## Table of density and longitudinal speed of sound for crystals of space group Pm-3m

The table lists the density and longitudinal speed of sound of 18 crystals of space group Pm-3m, calculated with PET-OMat-S in UPET. The column of mean atomic mass is derived from the chemical formula alone.

```
crystal,density (g/cm³),mean atomic mass (u),longitudinal speed of sound (km/s)
Hf3TiN4,11.818,79.9,6.192
ZnMo3N,8.880,73.4,6.533
Ti8Mn4BeOs3,8.836,73.9,5.641
Zr3HfN4,8.783,63.5,6.902
InFe3C,8.559,58.9,5.489
Fe14CoPd,8.277,59.2,5.556
VGaCo2,8.172,59.6,5.979
Co4N,8.062,49.9,6.544
Pb4Se3S,7.778,137.2,3.170
MgPb3Se4,7.068,120.2,3.435
La3LuS4,6.207,90.0,4.381
LaB6,4.717,29.1,8.420
Sc4As3P,4.471,54.4,5.889
Al8Co3Ni,4.126,37.6,6.470
Sc3MnS4,3.748,39.8,6.293
Sc3AlSi,2.558,38.0,6.674
CaB6,2.446,15.0,9.908
Mg8Si3Ge,2.251,29.3,7.347
```

The longitudinal speed of sound and the mean atomic mass tend to move in opposite directions, a higher longitudinal speed of sound usually being accompanied by a lower mean atomic mass. One departure from this is found for Hf3TiN4 compared with InFe3C. The longitudinal speed of sound is higher for Hf3TiN4 (6.192 km/s against 5.489 km/s), but the mean atomic mass is higher (79.9 u against 58.9 u). Values of the longitudinal speed of sound range from 3.170 km/s for Pb4Se3S to 9.908 km/s for CaB6.